**Table of shear modulus and minimum optical phonon frequency for crystals that contain indium**

This entry gives shear modulus and minimum optical phonon frequency for 10 crystals that contain indium. The values come from PBE calculations in the unnamed plane-wave code.

| crystal | shear modulus (GPa) | min. optical phonon at Γ (cm⁻¹) |
|---|---|---|
| Ga3InO6 (R3) | 74.5 | 132 |
| In2SiGeO7 (Cm) | 50.2 | 95 |
| In3O4 (Fd-3m) | 35.7 | 77 |
| La4InGe4Sn (P4/m) | 28.8 | 56 |
| In2Ni3Bi2 (C2/m) | 26.6 | 51 |
| In3As2P (I-4m2) | 26.8 | 50 |
| In2SbP (P3m1) | 21.8 | 35 |
| GaIn2As2P (P3m1) | 29.8 | 30 |
| InCu3O2 (Pmma) | 9.3 | 21 |
| CuInS2 (P6_3/mmc) | 14.4 | 16 |

Ga3InO6 has the highest shear modulus in the table, 74.5 GPa. InCu3O2 has the lowest shear modulus, 9.3 GPa. Shear modulus and minimum optical phonon frequency tend to rise together. Where the shear modulus is higher, the minimum optical phonon frequency is mostly higher. An example that breaks the trend is GaIn2As2P, whose shear modulus of 29.8 GPa is higher than the 26.6 GPa of In2Ni3Bi2, but whose minimum optical phonon frequency of 30 cm⁻¹ is lower than the 51 cm⁻¹ of In2Ni3Bi2. Split the table by whether the crystals contain oxygen. The 4 that do have a mean shear modulus of 42.4 GPa. The others average 24.7 GPa.